Calculations with HSE06 in PySCF give the band gaps of 15 crystals that contain boron. The table collects the results. The geometries were not relaxed with the same method. They had been relaxed with PBEsol in advance. Unlike the other columns, the mean atomic mass requires no calculation. The formula determines it.

| crystal | structure | mean atomic mass (u) | band gap (eV) |
|---|---|---|---|
| AlBAs2 | P-4m2 | 46.9 | 1.412 |
| BN | wurtzite | 12.4 | 6.688 |
| B2Te5 | I4/m | 94.2 | 1.059 |
| BAsO4 | I-4 | 25.0 | 6.301 |
| AlB3As4 | P-43m | 44.9 | 1.567 |
| BSb | zinc blende | 66.3 | 1.273 |
| BP | wurtzite | 20.9 | 1.785 |
| BAs | zinc blende | 42.9 | 1.921 |
| GaBAs2 | P-4m2 | 57.6 | 1.027 |
| BAs | wurtzite | 42.9 | 1.858 |
| B4Sb3As | P-43m | 60.4 | 1.364 |
| BSbO4 | I-4 | 32.8 | 4.562 |
| BPO4 | I-4 | 17.6 | 9.327 |
| B4Sb2AsP | P3m1 | 49.1 | 0.933 |
| B3AsP2 | Pmm2 | 28.2 | 1.907 |

Crystals with a larger band gap tend to have a lower mean atomic mass. The rule is not strict. Compare BSb and B4Sb2AsP. The band gap of BSb is larger, at 1.273 eV against 0.933 eV. Yet its mean atomic mass is higher: 66.3 u against 49.1 u. The 3 crystals that contain oxygen have a mean band gap of 6.730 eV. For the others, the mean is 1.899 eV. Of all entries, BPO4 has the largest band gap (9.327 eV). At the other end stands B4Sb2AsP, with 0.933 eV. Going down the group in the series BN 6.688 eV, BP 1.785 eV, BAs (wurtzite) 1.858 eV, the band gap changes direction along the way.